The entries in the table are the electron affinity and minimum direct gap of 9 films with (11-20) faces, computed with PBE+D3(BJ) in Quantum ESPRESSO 7.5. Before these calculations, the structures were relaxed with a different method, PBEsol.

```
crystal,crystal structure,film,electron affinity (eV),minimum direct gap (eV)
LaH2F(11-20),P6/mmm,4.1 Å,1.65,3.258
BaCa2S3(11-20),P-3m1,8.3 Å,2.03,2.385
Ca2SbBr(11-20),P-6m2,10.6 Å,3.20,1.240
MgTe(11-20),wurtzite,20.5 Å,3.24,2.608
GaInP2(11-20),P3m1,8.0 Å,3.73,1.806
ZnCdHgTe3(11-20),P3m1,9.0 Å,3.87,1.200
CdS(11-20),wurtzite,10.3 Å,4.26,1.782
InAlN2(11-20),P3m1,5.0 Å,4.37,0.751
Cd2HgSeS2(11-20),P3m1,8.4 Å,4.45,1.224
```

The largest minimum direct gap in the table belongs to LaH2F(11-20) (3.258 eV), the smallest to InAlN2(11-20) (0.751 eV). Crystals with a larger electron affinity tend to have a smaller minimum direct gap, although the trend is not without exceptions. An exception is found in GaInP2(11-20) and Ca2SbBr(11-20), where the crystal with the larger electron affinity, GaInP2(11-20) (3.73 eV against 3.20 eV), has the larger minimum direct gap, 1.806 eV against 1.240 eV.